### Calculated volume per atom and band gap of crystals of space group P-43m that contain nitrogen

The following table summarizes the volume per atom and band gap of 11 crystals of space group P-43m that contain nitrogen, as calculated with SIESTA 5.4.2 at the LDA level. The values of the mean atomic mass follow from the formula of each crystal and are not computed quantities.

```
crystal  volume per atom (Å³)  band gap (eV)  mean atomic mass (u)
ScAl3N4                  11.1          3.174                  22.7
Sc3AlN4                  12.9          2.514                  27.2
Sc3InN4                  14.2          2.314                  38.2
ScIn3N4                  15.0          1.324                  55.7
LiZnN                     9.7          1.125                  28.8
Ga4P3N                   17.4          0.000                  48.2
Ga4PN3                   13.1          0.000                  44.0
In4As3N                  24.2          0.000                  87.3
In4AsN3                  18.1          0.000                  72.0
Ga4As3N                  19.1          0.000                  64.7
In4PN3                   17.5          0.000                  66.5
```

The smallest volume per atom is obtained for LiZnN, with 9.7 Å³, and the largest for In4As3N, with 24.2 Å³. A tendency for the volume per atom to be larger in crystals whose mean atomic mass is higher can be seen in the table. A deviation is observed for ScIn3N4 compared with Ga4P3N. Its mean atomic mass is higher (55.7 u against 48.2 u), but its volume per atom (15.0 Å³) is smaller than that of Ga4P3N (17.4 Å³).